For 12 crystals that contain silicon, the table gives densities of states near the Fermi level. The values come from BLYP calculations that I run in SIESTA. I relaxed the crystal structures beforehand with PBE, a different method from the one behind these values. The column with the mean atomic mass needs no calculation beyond the formula.

```
crystal            mean atomic mass (u)  DOS within 0.2 eV of the Fermi level (states/eV per atom)
NbV2Si6 (C222)                       40                                                      0.510
NbCr2Si6 (C222)                      41                                                      0.448
Co2NiRuSi4 (R-3m)                    49                                                      0.397
NbMo2Si6 (C222)                      50                                                      0.299
LaTiFe4Si4 (C2/m)                    52                                                      0.909
YTiSi (P4/nmm)                       55                                                      1.109
Ta2NbSi6 (C222)                      69                                                      0.369
TaWSi4 (C2/m)                        80                                                      0.245
ZrHfSi2 (Pmc2_1)                     81                                                      0.253
YAu2Si2 (I4/mmm)                    108                                                      0.242
PtIrSiGe (Pm)                       122                                                      0.166
Pt2SiGe (Pmma)                      123                                                      0.182
```

The density of states near the Fermi level and the mean atomic mass mostly run against each other. A higher density of states near the Fermi level usually comes with a lower mean atomic mass. Against this tendency, YTiSi has a higher density of states near the Fermi level than NbCr2Si6 (1.109 states/eV per atom against 0.448 states/eV per atom) and yet a higher mean atomic mass (55 u against 41 u). I find the same kind of exception when I compare LaTiFe4Si4 with Co2NiRuSi4. With 0.909 states/eV per atom against 0.397 states/eV per atom, LaTiFe4Si4 has the higher density of states near the Fermi level, and still its mean atomic mass is higher: 52 u, where Co2NiRuSi4 gives 49 u. The density of states near the Fermi level ranges from 0.166 states/eV per atom for PtIrSiGe up to 1.109 states/eV per atom for YTiSi.